**Calculated effective hole mass, effective electron mass, minimum direct gap and refractive index of crystals of space group P31m**

We calculate the effective hole mass, effective electron mass, minimum direct gap and refractive index of 9 crystals of space group P31m with r2SCAN in the unnamed code, and the following table reports the results.

```
crystal,hole mass (mₑ),electron mass (mₑ),minimum direct gap (eV),long-wavelength refractive index
Na6S5O,2.9,0.38,1.582,1.83
Cs4Au6S5,2.6,0.70,2.600,2.03
Sc3AlIn2N6,1.5,0.25,2.302,2.46
AlIn2B3N6,0.7,0.31,2.441,2.43
ScAl2In3N6,0.6,0.21,1.707,2.41
AlGa3In2N6,0.4,0.16,1.658,2.41
Be5CdTe6,0.3,0.73,2.752,2.65
Al5InAs6,0.3,0.49,2.011,2.95
Zn5CdTe6,0.3,0.11,1.647,2.76
```

Among these crystals, Al5InAs6 has the highest refractive index, 2.95, and Na6S5O the lowest, 1.83. A higher refractive index tends to go with a smaller effective hole mass in this table. One exception concerns Sc3AlIn2N6 and AlGa3In2N6: Sc3AlIn2N6 has the higher refractive index, 2.46 compared with 2.41, but its effective hole mass, 1.5 mₑ, is larger than the 0.4 mₑ of AlGa3In2N6.